### Mean nearest-neighbour distances of crystals of space group P6_3/mmc from calculation

The table below collects the calculated mean nearest-neighbour distances of 8 crystals of space group P6_3/mmc, obtained with SevenNet-0 in SevenNet. The mean atomic mass in the table is not a result of the calculations but follows from the formula.

\begin{tabular}{lrr}
\hline
crystal & mean nearest-neighbour distance (Å) & mean atomic mass (u) \\
\hline
Na2Se & 2.98 & 42 \\
CaHgAs & 2.96 & 105 \\
Na2S & 2.85 & 26 \\
Pd & 2.80 & 106 \\
Fe3Sn & 2.54 & 72 \\
Na2O & 2.41 & 21 \\
Ti2InN & 2.33 & 56 \\
YInCd2O5 & 2.20 & 57 \\
\hline
\end{tabular}

Across the table, the mean nearest-neighbour distance is largest for Na2Se (2.98 Å) and smallest for YInCd2O5 (2.20 Å). No clear connection between the mean atomic mass and the mean nearest-neighbour distance appears in these data. In the series Na2O 2.41 Å, Na2S 2.85 Å, Na2Se 2.98 Å, the mean nearest-neighbour distance increases steadily from one member to the next.